Computed gap between filled and empty levels, defect formation energy and maximum shift of a host atom of point defects in crystals that contain oxygen

Here are the gap between filled and empty levels, defect formation energy and maximum shift of a host atom for 8 point defects in crystals that contain oxygen. All values were calculated with r2SCAN, using VASP.

```
crystal	crystal structure	defect	gap between filled and empty levels (eV)	defect formation energy (eV)	max. shift of a host atom (Å)
CsP2H5O8	P-1	O vacancy (site 7 of 8), cell of 31 atoms	6.42	3.6	1.054
Li6BrClO2	P4/mmm	Cl-on-Br antisite, cell of 40 atoms	5.27	-0.5	0.033
ScInO3	R-3	In-on-Sc antisite, cell of 40 atoms	3.57	5.1	0.061
SiGeSn2O8	C2/m	Ge-on-Sn antisite, cell of 36 atoms	2.08	0.0	0.131
Sr2TaInO6	C2/m	Li interstitial, cell of 31 atoms	0.00	2.5	0.634
PdO	P4_2/mmc	Pd vacancy, cell of 31 atoms	0.00	0.0	0.066
MgIn2O4	spinel	H interstitial, cell of 29 atoms	0.00	1.8	0.379
CdO	wurtzite	Cd vacancy, cell of 35 atoms	0.00	3.1	0.813
```

I don't see a clear connection between the maximum shift of a host atom and the gap between filled and empty levels in these results. For these energies, the defects are taken as neutral, and any atoms added or removed are exchanged with the pure elements.